### Computed transverse speed of sound, product of resistivity and mean free path, bulk modulus and Drude plasma energy across crystals of space group F-43m

The table lists transverse speed of sound, product of resistivity and mean free path, bulk modulus and Drude plasma energy for 6 crystals of space group F-43m, all calculated with PBEsol in VASP.

| crystal | transverse speed of sound (km/s) | resistivity × mean free path (×10⁻¹⁶ Ω m²) | bulk modulus (GPa) | Drude plasma energy (eV) |
|---|---|---|---|---|
| InCu4Ag | 2.122 | 9.1 | 130.2 | 7.0 |
| TiCu4Ir | 2.566 | 11.2 | 203.8 | 3.2 |
| TiAlCuW | 2.128 | 18.4 | 163.6 | 2.5 |
| Li2AlAg | 2.740 | 8.8 | 55.6 | 7.6 |
| InCu4Pd | 2.174 | 13.3 | 150.7 | 5.1 |
| TiAlIrW | 2.569 | 7.8 | 226.5 | 4.9 |

Most crystals with a higher Drude plasma energy have a lower bulk modulus, but the trend is not strict. Against the trend, TiAlIrW has a bulk modulus of 226.5 GPa, higher than the 163.6 GPa of TiAlCuW, even though its Drude plasma energy of 4.9 eV is higher than the 2.5 eV of TiAlCuW. Taking only the 3 crystals that contain titanium gives a mean bulk modulus of 198.0 GPa. All other entries give 112.2 GPa. Of all entries, TiAlIrW shows the highest bulk modulus (226.5 GPa) and Li2AlAg the lowest (55.6 GPa).